### Table: mean nearest-neighbour distance and density, crystals of three elements

Table of mean nearest-neighbour distance and density, calculated with PET-OMat-S+D3(BJ) in UPET, covering 8 crystals of three elements. Mean atomic masses were taken from the formulae and are not outputs of the runs.

```
crystal,mean nearest-neighbour distance (Å),density (g/cm³),mean atomic mass (u)
KH2N (P4_2/ncm),1.4797,1.84,14
Ca2SiO4 (I4/mmm),1.9415,3.85,25
YAlN2 (P4/mmm),2.2740,5.01,36
K3SbCl6 (Fm-3m),2.9164,2.21,45
GeSnS4 (I4_1/a),2.2747,3.75,53
LuTaO4 (R-3m),2.0985,10.69,70
Lu2MnS4 (spinel),2.4739,5.65,76
Bi4SeS5 (P2_1/m),2.7068,7.24,108
```

Range of mean nearest-neighbour distance: from 1.4797 Å for KH2N up to 2.9164 Å for K3SbCl6. Most crystals with a larger mean nearest-neighbour distance have a higher mean atomic mass too, but the trend is not strict. Compare K3SbCl6 with LuTaO4: K3SbCl6 has the larger mean nearest-neighbour distance (2.9164 Å against 2.0985 Å) but the lower mean atomic mass (45 u against 70 u).